**Crystals that contain oxygen: calculated volume per atom and maximum zone-centre phonon frequency without LO shift**

The table below collects the calculated volume per atom and maximum zone-centre phonon frequency without LO shift of 8 crystals that contain oxygen, obtained with SevenNet-0 in SevenNet.

<table>
<tr><th>crystal</th><th>volume per atom (Å³)</th><th>max. phonon at Γ, no LO shift (cm⁻¹)</th></tr>
<tr><td>Al2Tl2SO3 (R-3m)</td><td>20.01</td><td>984.3</td></tr>
<tr><td>CaTiTeO2 (P3m1)</td><td>16.93</td><td>529.4</td></tr>
<tr><td>Rb2ZnSeSO6 (R-3m)</td><td>15.90</td><td>906.0</td></tr>
<tr><td>Ca6TiO8 (Fm-3m)</td><td>14.32</td><td>548.3</td></tr>
<tr><td>Sr2ZrTiO6 (Fm-3m)</td><td>13.46</td><td>816.1</td></tr>
<tr><td>KScTi2O6 (I-42m)</td><td>11.25</td><td>755.9</td></tr>
<tr><td>Zn2Al3InO8 (Cm)</td><td>10.83</td><td>674.1</td></tr>
<tr><td>MgTiO3 (R-3c)</td><td>10.52</td><td>748.4</td></tr>
</table>

No clear connection between the maximum zone-centre phonon frequency without LO shift and the volume per atom appears in these data. Of the crystals listed, Al2Tl2SO3 has the largest volume per atom, 20.01 Å³, and MgTiO3 the smallest, 10.52 Å³. As with any calculations of this type, they do not establish that all of these crystals can be made, and some exist only on paper.